# Crystals of space group F-43m and their calculated volume per atom and density

Below are the volume per atom and density of 16 crystals of space group F-43m. They were calculated with PET-MAD-S 1.6. The program was UPET.

```json
[
  {"crystal": "SnTeS", "volume per atom (Å³)": 29.150, "density (g/cm³)": 5.3},
  {"crystal": "Ta4GaTe4Se4", "volume per atom (Å³)": 25.572, "density (g/cm³)": 8.1},
  {"crystal": "In2AuBi", "volume per atom (Å³)": 25.249, "density (g/cm³)": 10.4},
  {"crystal": "SnSiO4", "volume per atom (Å³)": 22.170, "density (g/cm³)": 2.6},
  {"crystal": "NaLuRhSb", "volume per atom (Å³)": 19.093, "density (g/cm³)": 9.2},
  {"crystal": "Li2AgPb", "volume per atom (Å³)": 18.858, "density (g/cm³)": 7.2},
  {"crystal": "SrZrPt4", "volume per atom (Å³)": 18.560, "density (g/cm³)": 14.3},
  {"crystal": "ZrHfAl4", "volume per atom (Å³)": 17.169, "density (g/cm³)": 6.1},
  {"crystal": "TiInAgPd", "volume per atom (Å³)": 17.078, "density (g/cm³)": 9.2},
  {"crystal": "Li2AuSn", "volume per atom (Å³)": 17.001, "density (g/cm³)": 8.0},
  {"crystal": "Cu2AgPb", "volume per atom (Å³)": 16.928, "density (g/cm³)": 10.8},
  {"crystal": "TiTaIr4", "volume per atom (Å³)": 15.917, "density (g/cm³)": 17.3},
  {"crystal": "BaSrTiSnO6", "volume per atom (Å³)": 13.062, "density (g/cm³)": 6.2},
  {"crystal": "LiInIr4O8", "volume per atom (Å³)": 11.973, "density (g/cm³)": 10.1},
  {"crystal": "BaSrVGaO6", "volume per atom (Å³)": 11.866, "density (g/cm³)": 6.2},
  {"crystal": "Ti5SiN8", "volume per atom (Å³)": 10.395, "density (g/cm³)": 4.3}
]
```

No crystal in the table has a volume per atom above that of SnTeS, which is 29.150 Å³. None has a volume per atom below that of Ti5SiN8, which is 10.395 Å³. In this table, the volume per atom and the density show no clear relation. To find the density, divide the mean atomic mass by the volume per atom. If the mass is in u and the volume in Å³, the factor 1.6605 converts the result to g/cm³.